Calculated maximum atomic spin moment and maximum gap near the Fermi level of point defects in crystals that contain titanium

This table covers 11 point defects in crystals that contain titanium. The maximum atomic spin moment and maximum gap near the Fermi level shown for each were calculated with PBEsol+U, with SIESTA as the code. For the structures, we relied on a prior relaxation with PBE.

| crystal | crystal structure | defect | max. spin moment of an atom (μB) | max. gap near the Fermi level (eV) |
|---|---|---|---|---|
| ZrTiO4 | Pmn2_1 | Al-doped, cell of 24 atoms | 0.204 | 3.2 |
| HfTiO4 | Pmma | Hf vacancy, cell of 23 atoms | 0.465 | 2.8 |
| ZrHf2TiO8 | I-42m | Hf vacancy, cell of 23 atoms | 0.597 | 2.7 |
| NaSr2LaTi4O12 | P-42m | Ti vacancy, cell of 39 atoms | 0.417 | 2.3 |
| Sr2TiO4 | Fmmm | Sr vacancy, −2% biaxial strain in the (110) plane, cell of 34 atoms | 0.223 | 2.3 |
| TiZn2O4 | P4_122 | Ti vacancy, cell of 27 atoms | 0.690 | 2.3 |
| PbTiO3 | P4mm | Bi-doped, cell of 30 atoms | 0.249 | 2.1 |
| Sr3Ti2O7 | I4/mmm | Ti vacancy, cell of 23 atoms | 0.725 | 1.8 |
| TiO2 | I4_1/amd | N-doped, cell of 30 atoms | 0.721 | 1.3 |
| SrTiO3 | cubic perovskite | Ti-on-Sr antisite, cell of 40 atoms | 1.845 | 1.2 |
| BaSrTi2O6 | P4mm | P-doped, cell of 40 atoms | 0.621 | 1.2 |

Crystals with a larger maximum atomic spin moment tend to have a smaller maximum gap near the Fermi level, though not in every case. The trend does not hold for the Hf vacancy in HfTiO4 and the Sr vacancy in Sr2TiO4. The maximum atomic spin moment is 0.465 μB for the Hf vacancy in HfTiO4 and 0.223 μB for the Sr vacancy in Sr2TiO4, while the maximum gap near the Fermi level is 2.8 eV for the Hf vacancy in HfTiO4, which is larger than the 2.3 eV of the Sr vacancy in Sr2TiO4. The maximum atomic spin moment is largest for the Ti-on-Sr antisite in SrTiO3 (1.845 μB) and smallest for Al-doped ZrTiO4 (0.204 μB).